Using SevenNet-l3i5 as implemented in SevenNet, we computed the longitudinal speed of sound and elastic constant C13 of 8 crystals that contain chromium, and the table shows them side by side.

| crystal | longitudinal speed of sound (km/s) | C13 (GPa) |
|---|---|---|
| Cr3NiBi4 (P-3m1) | 2.99 | 52 |
| Cr3NiPb4 (P-3m1) | 2.90 | 54 |
| CrW7N8 (P3m1) | 5.04 | 117 |
| ZrCrN2 (P4/mmm) | 7.27 | 138 |
| HfTi4CrN6 (P3m1) | 6.89 | 156 |
| HfCrN2 (P4/mmm) | 5.78 | 170 |
| CrMoN2 (P-3m1) | 7.50 | 180 |
| Cr2WMoN4 (P3m1) | 6.82 | 197 |

Of all the crystals listed, Cr2WMoN4 has the highest elastic constant C13 (197 GPa) and Cr3NiBi4 the lowest elastic constant C13 (52 GPa). Sorting the table by elastic constant C13 reveals a broad trend: crystals with a higher elastic constant C13 mostly have a higher longitudinal speed of sound too. The rule does not hold for every pair. HfCrN2 has a higher elastic constant C13 than ZrCrN2 (170 GPa against 138 GPa), yet a lower longitudinal speed of sound (5.78 km/s against 7.27 km/s).